**Table of density of states near the Fermi level, work function and mean nearest-neighbour distance for films with (001) faces that contain platinum**

The density of states near the Fermi level, work function and mean nearest-neighbour distance listed here for 14 films with (001) faces that contain platinum are calculated values (PBEsol, VASP).

```
crystal,crystal structure,film,DOS within 0.2 eV of the Fermi level (states/eV per atom),work function (eV),mean nearest-neighbour distance (Å)
AlPt(001),–,"7 Å, Al at the surface",0.3,4.606,2.52
Pt4Ru(001),–,"14 Å, Pt at the surface",1.1,5.020,2.67
Pt2Mo(001),–,"12 Å, Pt at the surface",0.8,5.575,2.70
Ba3GaPt2Si3(001),–,"10 Å, Ga at the surface",0.4,3.093,2.63
Pt2Ir3(001),–,"10 Å, Pt at the surface",1.2,5.656,2.70
Cu5Pt(001),P2/m,18.7 Å,0.4,4.975,2.52
Pd2Pt3(001),C2/m,8.7 Å,1.7,5.020,2.68
Al7Pt2Rh2(001),–,"9 Å, Pt at the surface",0.5,4.716,2.42
Pd2Pt4Mo3(001),–,"12 Å, Pd at the surface",0.9,5.176,2.70
Al2CuPt(001),P2_1,14.5 Å,0.3,4.567,2.51
Al9Pt2(001),P2_1/c,4.4 Å,0.5,4.385,2.46
Hf2PtSi3(001),–,"8 Å, Pt at the surface",0.7,4.887,2.50
CoPt(001),P2/m,19.4 Å,1.1,5.425,2.55
Ni2Pt(001),P2/m,18.8 Å,1.6,5.392,2.51
```

A larger work function generally goes with a higher density of states near the Fermi level here, though not in every case. Not every pair fits. Although the work function of Pt2Mo(001) is larger than that of Pd2Pt3(001) (5.575 eV, 5.020 eV), its density of states near the Fermi level, 0.8 states/eV per atom, is lower than the 1.7 states/eV per atom of Pd2Pt3(001). Crystals that contain aluminium (4 in the table) average 0.4 states/eV per atom in density of states near the Fermi level, while the others average 1.0 states/eV per atom. Close in work function (5.020 eV, 4.975 eV), Pt4Ru(001) and Cu5Pt(001) are clearly apart in density of states near the Fermi level (1.1 states/eV per atom, 0.4 states/eV per atom).